### Calculated maximum atomic spin moment, volume per atom and formation energy of crystals of space group C2/c

The maximum atomic spin moment, volume per atom and formation energy of 11 crystals of space group C2/c were calculated with PBE, using VASP, and are collected in the table. The mean atomic mass column is obtained from the formula, not from the calculations. As is usual for PBE, the volumes are likely to be slightly larger than measured, giving densities slightly too low. Calculations of this sort leave open whether all these crystals can be made. Some have so far existed only on paper.

| crystal | max. spin moment of an atom (μB) | volume per atom (Å³) | formation energy (eV/atom) | mean atomic mass (u) |
|---|---|---|---|---|
| Li3CrGe2 | 3.3 | 15.2 | -0.08 | 36.3 |
| RbFeTe2 | 2.9 | 36.3 | -0.49 | 99.1 |
| VMn2Si2P10 | 0.9 | 14.8 | -0.28 | 35.1 |
| KFeTe2 | 2.9 | 33.7 | -0.47 | 87.5 |
| MgMn2Ga7Sn2 | 2.1 | 18.3 | -0.04 | 71.6 |
| CdCoO3 | 0.9 | 11.5 | -0.92 | 43.9 |
| CsFeTe2 | 3.0 | 39.7 | -0.52 | 111.0 |
| Sc2Co3Si5 | 0.2 | 13.8 | -0.74 | 40.7 |
| Sr2Mn3Au6 | 3.7 | 21.2 | -0.37 | 138.4 |
| Y2Cr3Ge5 | 2.2 | 17.7 | -0.33 | 69.7 |
| Y2Mn2AlB2 | 0.0 | 14.7 | -0.31 | 48.0 |

The largest maximum atomic spin moment belongs to Sr2Mn3Au6 (3.7 μB) and the smallest to Y2Mn2AlB2 (0.0 μB). The maximum atomic spin moment and the volume per atom tend to rise together.

Compare Li3CrGe2 with RbFeTe2: the maximum atomic spin moment is 3.3 μB and 2.9 μB respectively, so Li3CrGe2 has the larger maximum atomic spin moment, yet its volume per atom is smaller (15.2 Å³ against 36.3 Å³). The tendency also fails for CdCoO3 and Y2Mn2AlB2. Although CdCoO3 has the larger maximum atomic spin moment of the two (0.9 μB, against 0.0 μB for Y2Mn2AlB2), its volume per atom is smaller: 11.5 Å³ as opposed to 14.7 Å³. Crystals that contain iron (3 of them) have an average maximum atomic spin moment of 2.9 μB, and the others one of 1.7 μB.